In this table, 9 films with (100) faces appear with their surface energy, electron affinity, band gap and ionisation energy. None of the numbers were measured. All were calculated with PBE in GPAW.

```
crystal           crystal structure    film  surface energy (J/m²)  electron affinity (eV)  band gap (eV)  ionisation energy (eV)
Sc2GeTe2Se2(100)               Imm2   8.5 Å                   0.21                   4.081            0.6                     4.6
NaLiC2(100)                    Imm2   6.1 Å                   0.33                   1.654            3.4                     5.0
Al5AsP4(100)                    I-4   8.8 Å                   1.42                   4.625            0.6                     5.2
Cd3TeSeS(100)                  Imm2   6.6 Å                   0.28                   4.167            1.2                     5.4
ZrTiO4(100)                    C2/m  10.4 Å                   0.81                   3.652            2.4                     6.1
RbAlF4(100)                  P4/mbm   7.8 Å                   0.36                   1.548            5.9                     7.4
TiGeO4(100)                    Cmmm   9.7 Å                   0.61                   6.417            1.0                     7.4
ZrO2(100)                  P4_2/mnm   9.8 Å                   1.03                   3.638            3.9                     7.5
SnSiO4(100)                     I-4   8.0 Å                   0.42                   5.360            3.0                     8.4
```

- Crystals with a larger electron affinity mostly have a smaller band gap, though not every pair follows this.
- One exception is SnSiO4(100): its electron affinity is larger than that of Sc2GeTe2Se2(100) (5.360 eV against 4.081 eV), yet its band gap is larger, at 3.0 eV against 0.6 eV.
- The 4 crystals that contain oxygen have a mean electron affinity of 4.767 eV. For the others, the mean is 3.215 eV.